The table below lists the volume per atom, density and formation energy of 17 crystals that contain hafnium, as calculated with PET-OMat-S in UPET.

| crystal | volume per atom (Å³) | density (g/cm³) | formation energy (eV/atom) |
|---|---|---|---|
| Ba3HfSn2S9 (Cmmm) | 25.950 | 4.76 | -1.225 |
| HfGa4 (Im-3m) | 24.261 | 6.26 | 0.097 |
| HfSnS4 (R-3m) | 22.336 | 5.27 | -0.669 |
| Hf2Cd (I4/mmm) | 22.062 | 11.78 | -0.089 |
| HfTi3 (P6_3/mmc) | 18.639 | 7.17 | 0.022 |
| Hf2CN (R3m) | 15.322 | 10.38 | -1.006 |
| HfTi2VSi4 (Pmm2) | 15.262 | 5.95 | -0.446 |
| HfNi2Si2 (I4/mmm) | 13.531 | 8.64 | -0.755 |
| ZrHf2C3 (Immm) | 12.705 | 10.55 | -0.974 |
| HfNi4P2 (P4_2/mnm) | 12.128 | 9.29 | -0.783 |
| HfGe2N4 (Cc) | 12.042 | 7.48 | -0.535 |
| Hf3Ta3Al6C10 (P-3m1) | 11.636 | 8.82 | -0.485 |
| ZrHf2NbN4 (Cmmm) | 11.602 | 10.68 | -1.605 |
| Zr3HfTi2N6 (Cm) | 11.288 | 7.75 | -1.769 |
| Hf3TiN4 (Imm2) | 11.221 | 11.83 | -1.731 |
| ZrHfTi4N6 (C2/m) | 10.477 | 7.20 | -1.763 |
| HfTi4C2N3 (Imm2) | 10.339 | 7.00 | -1.453 |

In most cases, the crystals whose formation energy is higher are also those whose volume per atom is larger. The tendency does not hold in every case. Compare Hf3Ta3Al6C10 and Ba3HfSn2S9: the former has the higher formation energy (-0.485 eV/atom against -1.225 eV/atom), but its volume per atom is smaller (11.636 Å³ against 25.950 Å³). The mean volume per atom is 11.756 Å³ among the 7 crystals that contain nitrogen and 17.851 Å³ among the rest. The volume per atom is largest for Ba3HfSn2S9, which reaches 25.950 Å³, and smallest for HfTi4C2N3, which has 10.339 Å³.